**Calculated mean nearest-neighbour distance and formation energy for crystals of four elements**

The values in this table are mean nearest-neighbour distance and formation energy for 16 crystals of four elements, calculated in VASP at the r2SCAN level.

| crystal | structure | mean nearest-neighbour distance (Å) | formation energy (eV/atom) |
|---|---|---|---|
| BaHfSi3O9 | P-6c2 | 1.73 | -3.3703 |
| CrW2MoO12 | Imm2 | 1.77 | -1.9724 |
| SiGe2SnO8 | C2/c | 1.84 | -2.0705 |
| MgSc2SnO6 | Imm2 | 2.02 | -2.9280 |
| Ta3Nb3C4N2 | Pm | 2.12 | -0.6341 |
| Ba3Ta2PbO9 | P6_3/mmc | 2.17 | -2.9876 |
| Hf2TiCN2 | P-3m1 | 2.23 | -1.7155 |
| TiPbSO2 | P4/mmm | 2.23 | -1.9506 |
| Zn5CdSe4S2 | R3 | 2.40 | -0.8452 |
| AlGa2In2P5 | C2 | 2.41 | -0.4828 |
| Al4NiCu2Rh | Pmm2 | 2.52 | -0.5849 |
| AlIn3Sb2P2 | C2 | 2.57 | -0.2822 |
| CoNiAu2Sn4 | C2/m | 2.61 | -0.1285 |
| Zn2Cd2SnTe5 | Cc | 2.72 | -0.4199 |
| Sr2Au3PdGe4 | Ibam | 2.73 | -0.5761 |
| Hg3Pb2Te4Se | Imm2 | 2.83 | -0.2462 |

Crystals with a larger mean nearest-neighbour distance tend to have a higher formation energy as well, though this is a tendency rather than a strict rule. An example that does not fit is Ba3Ta2PbO9 against CrW2MoO12: 2.17 Å against 1.77 Å in mean nearest-neighbour distance, but -2.9876 eV/atom against -1.9724 eV/atom in formation energy, so the formation energy of Ba3Ta2PbO9 is lower. Hg3Pb2Te4Se has the largest mean nearest-neighbour distance, at 2.83 Å, while BaHfSi3O9 has the smallest, at 1.73 Å.